Here we compare 18 crystals of space group P6/mmm in terms of their mean nearest-neighbour distance and formation energy. The values were computed with SevenNet-0, using SevenNet 0.13.0. The mean atomic mass column needs no calculation, since it is fixed by the formula of each crystal.

| crystal | mean nearest-neighbour distance (Å) | formation energy (eV/atom) | mean atomic mass (u) |
|---|---|---|---|
| InBi2 | 3.2985 | 0.0127 | 177.59 |
| RhPb | 2.8206 | -0.0964 | 155.06 |
| ScMn6Sn6 | 2.7441 | -0.1525 | 83.60 |
| YRh5 | 2.6979 | -0.3225 | 100.58 |
| FeSn | 2.6672 | -0.0704 | 87.28 |
| FeSb | 2.6534 | -0.0362 | 88.80 |
| CoSn | 2.6182 | -0.1386 | 88.82 |
| SrZrRu6Si4 | 2.5434 | -0.5235 | 74.80 |
| SrHfRu6Si4 | 2.5377 | -0.5067 | 82.07 |
| SrTiRu6Si4 | 2.5333 | -0.4173 | 71.19 |
| LaNi5 | 2.5197 | -0.2973 | 72.06 |
| GdNi5 | 2.4942 | -0.3265 | 75.12 |
| Zn4NiCu | 2.4758 | -0.1168 | 63.96 |
| LuNi5 | 2.4700 | -0.3479 | 78.07 |
| NaPt3B | 2.2898 | -0.4493 | 123.81 |
| LuB2 | 2.1276 | -0.7301 | 65.53 |
| ZrB2 | 2.0752 | -0.9783 | 37.61 |
| MoB2 | 1.9754 | -0.3680 | 39.19 |

Of the crystals in the table, InBi2 has the highest formation energy, at 0.0127 eV/atom, and ZrB2 the lowest, at -0.9783 eV/atom. Crystals with a higher formation energy mostly show a larger mean nearest-neighbour distance too, even if a few do not follow this pattern.

Compare Zn4NiCu with SrZrRu6Si4. Although Zn4NiCu has the higher formation energy (-0.1168 eV/atom versus -0.5235 eV/atom), its mean nearest-neighbour distance of 2.4758 Å is smaller than that of SrZrRu6Si4, which is 2.5434 Å. No simple group trend appears in SrTiRu6Si4 -0.4173 eV/atom, SrZrRu6Si4 -0.5235 eV/atom, SrHfRu6Si4 -0.5067 eV/atom: as one element moves down its group, the formation energy does not change monotonically.